Calculated values (PBE, VASP) of the formation energy and band gap are listed for 8 crystals of space group P-1 that contain fluorine. Mean atomic mass: taken from the formula, not from the calculations.

| crystal | mean atomic mass (u) | formation energy (eV/atom) | band gap (eV) |
|---|---|---|---|
| Li2BiPF12 | 30.11 | -2.439 | 2.542 |
| CsTlAs2F12 | 44.69 | -2.291 | 4.772 |
| Li2BiAsF12 | 32.86 | -2.268 | 2.778 |
| CaZnPt2F12 | 45.22 | -2.034 | 2.189 |
| AgSnF6 | 42.57 | -1.921 | 0.000 |
| AgGeF6 | 36.81 | -1.895 | 0.000 |
| ZnCdPt2F12 | 49.75 | -1.698 | 1.975 |
| FeCuPt2F12 | 46.10 | -1.548 | 0.000 |

Band gap and formation energy mostly run opposite: a larger band gap usually means a lower formation energy. ZnCdPt2F12 and AgSnF6 go against this. ZnCdPt2F12 has the larger band gap (1.975 eV against 0.000 eV), yet its formation energy is higher: -1.698 eV/atom against -1.921 eV/atom.